### Films with (001) faces that contain sulfur and their calculated minimum direct gap and electron affinity

For 15 films with (001) faces that contain sulfur, the minimum direct gap and electron affinity listed here were obtained from calculations with PBE, carried out in VASP.

```
crystal         crystal structure                     film  minimum direct gap (eV)  electron affinity (eV)
Ge3SO5(001)                     –   11 Å, S at the surface                    1.561                   5.398
ZnS2(001)                    Pa-3                   12.0 Å                    1.864                   3.779
Mg2TeS(001)                     –   12 Å, S at the surface                    1.125                   3.612
Na2SO4(001)                  Fddd                    6.2 Å                    4.612                   2.417
PbS(001)                rock salt                    8.8 Å                    0.993                   3.496
CoSbS(001)                  P2_13                   11.7 Å                    0.197                   4.538
Hf2S3O(001)                  P2_1                    6.6 Å                    1.631                   4.297
MgS(001)                rock salt                   13.1 Å                    3.082                   2.810
La2SO6(001)                  C2/c                   12.1 Å                    3.978                   1.092
SrLiSbS3(001)              P2_1/c                   12.1 Å                    1.818                   3.173
CaMgS2(001)                     –  10 Å, Ca at the surface                    2.595                   1.960
MoSBr(001)                  F-43m                    5.0 Å                    0.239                   4.543
MgCdS2(001)                     –  10 Å, Cd at the surface                    1.922                   4.438
Na3AsS4(001)              P-42_1c                    7.2 Å                    2.220                   4.041
Lu2Sc2SO5(001)                  –   12 Å, S at the surface                    1.677                   4.158
```

At the upper end of the range in electron affinity stands Ge3SO5(001), with 5.398 eV. At the lower end stands La2SO6(001), with 1.092 eV. Taken as a whole, the table shows a smaller electron affinity for crystals whose minimum direct gap is larger. The tendency does not hold for MgCdS2(001) and PbS(001). With a minimum direct gap of 1.922 eV, MgCdS2(001) lies above PbS(001) at 0.993 eV, yet the electron affinity of MgCdS2(001) is larger, with 4.438 eV against 3.496 eV. An additional case of this kind is given by Na3AsS4(001) and SrLiSbS3(001), for which the larger minimum direct gap belongs to Na3AsS4(001) (2.220 eV, compared with 1.818 eV for SrLiSbS3(001)), whereas the electron affinity of Na3AsS4(001) is larger (4.041 eV, compared with 3.173 eV).